**Calculated degree of spin polarisation near the Fermi level and density of states near the Fermi level for crystals that contain oxygen**

The table below lists degree of spin polarisation near the Fermi level and density of states near the Fermi level for 13 crystals that contain oxygen, all calculated with PBE in GPAW 26.7.0. For the structures themselves, a prior relaxation with PBEsol was used.

| crystal | degree of spin polarisation (%) | DOS within 0.2 eV of the Fermi level (states/eV per atom) |
|---|---|---|
| CoNiO2 (R-3m) | 100 | 0.582 |
| NbRuO4 (Cmmm) | 20 | 0.673 |
| Ba2MnFeO6 (P4/mmm) | 48 | 0.268 |
| Ce2SbO2 (I4/mmm) | 93 | 1.980 |
| La2AlRuO6 (I4/m) | 89 | 0.431 |
| HfVO4 (R-3m) | 100 | 0.485 |
| TiAlBi2O6 (Amm2) | 41 | 0.366 |
| SrRu2PbO6 (Fm-3m) | 9 | 0.465 |
| RuPbO3 (cubic perovskite) | 8 | 0.541 |
| Sr2TaRuO6 (P4/mmm) | 24 | 0.316 |
| CaFePb2O4 (Pmmm) | 53 | 0.258 |
| Ca2NiCuO6 (P4/mmm) | 48 | 0.891 |
| VPb2SbO6 (Amm2) | 84 | 0.293 |

Splitting the table, the 5 crystals that contain ruthenium average 30 % in degree of spin polarisation near the Fermi level, and the others 71 %. Density of states near the Fermi level and degree of spin polarisation near the Fermi level show no clear relation here.